This table holds calculated values of the effective hole mass, effective electron mass and band gap for 6 crystals that contain zinc. The calculations were done in VASP at the LAK level. The crystal structures were not relaxed with the same method. That step had already been done with PBE.

| crystal | structure | hole mass (mₑ) | electron mass (mₑ) | band gap (eV) |
|---|---|---|---|---|
| ZnPbTeSe | R3m | 0.444 | 0.456 | 0.9 |
| Mg3Zn2O5 | R-3m | 1.270 | 0.355 | 3.1 |
| YbZnS2 | R-3m | 0.654 | 0.343 | 3.0 |
| Mg2Zn5CdS8 | R3m | 0.748 | 0.237 | 2.6 |
| Zn3Cd5SeS7 | R3m | 0.483 | 0.183 | 1.9 |
| Mg2Zn5CdTe8 | R3m | 0.425 | 0.130 | 1.6 |

The band gap ranges from 0.9 eV for ZnPbTeSe up to 3.1 eV for Mg3Zn2O5. There is a general tendency for the effective hole mass to be larger in crystals whose band gap is larger. An exception appears with YbZnS2 and Mg2Zn5CdS8. The effective hole mass of YbZnS2 is smaller (0.654 mₑ, against 0.748 mₑ for Mg2Zn5CdS8), even though YbZnS2 has the larger band gap (3.0 eV, against 2.6 eV).